**Crystals of space group C2/m: maximum zone-centre phonon frequency without LO shift, Young's modulus, mean nearest-neighbour distance and transverse speed of sound**

The 9 crystals of space group C2/m in this table are compared by maximum zone-centre phonon frequency without LO shift, Young's modulus, mean nearest-neighbour distance and transverse speed of sound. The calculations used EAM and were run in LAMMPS.

```
crystal	max. phonon at Γ, no LO shift (cm⁻¹)	Young's modulus (GPa)	mean nearest-neighbour distance (Å)	transverse speed of sound (km/s)
WMo3	279.87	344.20	2.73	3.257
Ta2W3	202.02	298.97	2.76	2.502
CoNi2Pt	293.80	174.36	2.50	2.203
Ti2CuMo9	308.54	255.29	2.70	3.322
Ag2Pt3	198.26	167.65	2.73	1.860
Ta2WMo2	241.28	272.66	2.75	2.643
TaW4	218.32	351.36	2.73	2.689
CoCu5	286.73	139.92	2.54	2.436
Ni2PdPt	263.65	156.15	2.60	2.053
```

With some exceptions, the crystals with higher Young's moduli are also those with higher transverse speeds of sound. The tendency does not hold for Ta2W3 and Ti2CuMo9. The Young's modulus of Ta2W3, 298.97 GPa, is higher than that of Ti2CuMo9, 255.29 GPa, but its transverse speed of sound, 2.502 km/s, is lower than the 3.322 km/s of Ti2CuMo9. Of the crystals listed, TaW4 has the highest Young's modulus, 351.36 GPa, and CoCu5 has the lowest, 139.92 GPa. The mean Young's modulus is 316.80 GPa for the 4 crystals that contain tungsten and 178.67 GPa for all others.